Crystals that contain magnesium: band gap and effective hole mass

The table below gives the band gap and effective hole mass of 9 crystals that contain magnesium. All values come from TM calculations carried out in VASP 6.6.1.

| crystal | structure | band gap (eV) | hole mass (mₑ) |
|---|---|---|---|
| Mg2GaAgTe4 | I-42m | 1.6 | 0.4 |
| MgZrTlIr | F-43m | 0.7 | 0.5 |
| MgZrInIr | F-43m | 0.8 | 0.6 |
| MgZrAlIr | F-43m | 1.0 | 0.6 |
| MgTiGaIr | F-43m | 1.1 | 0.7 |
| La2MgTiO6 | R-3 | 3.3 | 1.1 |
| La2MgHfO6 | R-3 | 4.5 | 1.1 |
| MgCN2 | R-3m | 3.8 | 1.2 |
| La2MgSiO6 | R-3 | 3.8 | 1.7 |

On the whole, the effective hole mass grows with the band gap, although the trend admits exceptions. Compare Mg2GaAgTe4 with MgZrInIr. The band gap of Mg2GaAgTe4 is larger (1.6 eV against 0.8 eV), while its effective hole mass is smaller (0.4 mₑ against 0.6 mₑ).

La2MgHfO6 shows the largest band gap in the table (4.5 eV), while MgZrTlIr shows the smallest (0.7 eV). A mean band gap of 0.9 eV characterizes the 4 crystals that contain iridium, compared with 3.4 eV for the others.